# Density and volume per atom of crystals of space group Pm

For 9 crystals of space group Pm we have calculated the density and volume per atom with r2SCAN, using the unnamed code, and the results are collected in the following table. The mean atomic mass needs no calculation of this kind, since the formula determines it.

| crystal | density (g/cm³) | volume per atom (Å³) | mean atomic mass (u) |
|---|---|---|---|
| Ta7NbC2N2 | 14.3 | 13.6 | 118 |
| PdIrSiGe | 10.9 | 15.2 | 100 |
| Zr2Hf4TiIrSi8 | 8.6 | 16.4 | 85 |
| Ni7PdSi4Ge4 | 7.4 | 13.0 | 58 |
| HfTi3Si3Ge | 6.4 | 15.6 | 60 |
| AlInBiAs | 5.9 | 30.1 | 106 |
| Li2Sb2SeS3 | 3.9 | 22.8 | 54 |
| Sr2AlGaSi2H2 | 3.6 | 18.9 | 41 |
| Mg4TeS3 | 2.7 | 25.0 | 40 |

Of all the crystals in the table, AlInBiAs has the largest volume per atom, 30.1 Å³, and Ni7PdSi4Ge4 the smallest, 13.0 Å³. The density tends to run against the volume per atom. Crystals whose volume per atom is larger mostly show a lower density, though not in every case. The tendency does not hold for PdIrSiGe and Ni7PdSi4Ge4. Here the crystal with the larger volume per atom, PdIrSiGe (15.2 Å³ against 13.0 Å³), has the higher density: 10.9 g/cm³ against 7.4 g/cm³. One might expect PdIrSiGe, with its larger volume per atom, to be the less dense crystal. It is the denser one because its mean atomic mass is 100 u, against 58 u for Ni7PdSi4Ge4, and density is this mass divided by the volume per atom. Averaged over the 5 crystals that contain silicon, the volume per atom comes to 15.8 Å³, compared with 22.9 Å³ for the rest.